Sulfur-doped crystals: distance to the site's neighbours, maximum gap near the Fermi level and change in volume per atom

For 9 sulfur-doped crystals, distance to the site's neighbours, maximum gap near the Fermi level and change in volume per atom were calculated with HSE06, using the unnamed code. The table gives the results.

```
crystal,crystal structure,defect,mean distance to neighbours (Å),max. gap near the Fermi level (eV),change in volume (%)
Ba2In2O5,Ima2,"S-doped, cell of 36 atoms",2.4284,2.115,3.5
Al4CdP4Se,R3m,"S-doped, cell of 40 atoms",2.4823,2.352,-0.6
BaCu2O2,I4_1/amd,"S-doped, cell of 30 atoms",2.1077,2.675,3.9
YVO4,I4_1/a,"S-doped, cell of 24 atoms",2.1328,2.906,4.9
LiTaO3,R3c,"S-doped, cell of 40 atoms",2.3462,3.628,3.7
CaTa4O11,P6_322,"S-doped, cell of 32 atoms",2.4463,3.663,2.0
ZrSiO4,I4_1/a,"S-doped, cell of 24 atoms",2.1599,4.300,5.1
YGaO3,Pnma,"S-doped, cell of 40 atoms",2.4050,4.887,3.5
La2MgHfO6,P2_1/c,"S-doped, cell of 40 atoms",2.3601,5.389,3.1
```

The table shows a tendency: a larger change in volume per atom goes mostly with a smaller distance to the site's neighbours. S-doped ZrSiO4 and S-doped BaCu2O2 go against this. S-doped ZrSiO4 has the larger change in volume per atom (5.1 % against 3.9 %), yet its distance to the site's neighbours is larger: 2.1599 Å against 2.1077 Å.